# Band gap, layer spacing and mean nearest-neighbour distance of sheets that contain lead

For 6 sheets that contain lead, the band gap, layer spacing and mean nearest-neighbour distance listed here come from calculations with r2SCAN+D3(BJ), carried out in VASP 6.6.1.

| crystal | form | band gap (eV) | layer spacing (Å) | mean nearest-neighbour distance (Å) |
|---|---|---|---|---|
| PbF4 | 2 layers | 3.0 | 3.937 | 2.0431 |
| PbO | 2 layers | 2.8 | 5.997 | 2.2277 |
| ZrPbBr6 | 2 layers | 3.0 | 6.327 | 2.6853 |
| CdPbTe2 | 2 layers | 1.0 | 8.606 | 2.8812 |
| SnPbI6 | 2 layers | 1.1 | 6.729 | 2.9303 |
| PbI2 | parallel, I over a deeper I | 2.9 | 7.122 | 3.2441 |

Broadly speaking, a larger layer spacing goes hand in hand with a larger mean nearest-neighbour distance in this table. The comparison between CdPbTe2 and SnPbI6 breaks the pattern. The layer spacing is 8.606 Å for CdPbTe2 and 6.729 Å for SnPbI6, but the mean nearest-neighbour distance of CdPbTe2, 2.8812 Å, is smaller than the 2.9303 Å found for SnPbI6. At one end of the range stands CdPbTe2, whose layer spacing of 8.606 Å is the largest here. At the other end is PbF4, with 3.937 Å.